### Computed volume per atom, band gap and elastic constant C44 for crystals that contain rubidium

This table gives calculated volume per atom, band gap and elastic constant C44 for 9 crystals that contain rubidium. The calculations used PBE and were run in GPAW. The mean atomic mass is set by the formula alone, not by the calculations.

| crystal | volume per atom (Å³) | mean atomic mass (u) | band gap (eV) | C44 (GPa) |
|---|---|---|---|---|
| Rb2SnBr6 (Fm-3m) | 36.907 | 85.5 | 1.3 | 5.77 |
| Rb2SeBr6 (Fm-3m) | 35.523 | 81.0 | 1.8 | 5.98 |
| Rb2PtC2 (P-3m1) | 27.100 | 78.0 | 1.1 | 5.19 |
| CsRb3H2Br2 (I4/mmm) | 39.648 | 68.9 | 2.8 | 4.47 |
| Rb2WCl6 (Fm-3m) | 29.200 | 63.1 | 0.0 | 6.52 |
| RbLaCl4 (R-3m) | 32.382 | 61.0 | 4.0 | 11.44 |
| RbMnF3 (cubic perovskite) | 16.031 | 39.5 | 2.7 | 23.05 |
| RbKH2 (R-3m) | 25.062 | 31.6 | 3.1 | 10.18 |
| Rb2KScH6 (Fm-3m) | 19.257 | 26.1 | 3.0 | 10.58 |

By elastic constant C44, RbMnF3 comes out on top with 23.05 GPa and CsRb3H2Br2 at the bottom with 4.47 GPa. On the whole, the elastic constant C44 drops as the mean atomic mass rises, though not in every case. Rb2SnBr6 and CsRb3H2Br2 are an exception. Rb2SnBr6 has a higher mean atomic mass than CsRb3H2Br2 (85.5 u and 68.9 u), but a higher elastic constant C44 (5.77 GPa and 4.47 GPa). The 3 crystals that contain bromine have a mean elastic constant C44 of 5.41 GPa, the rest one of 11.16 GPa.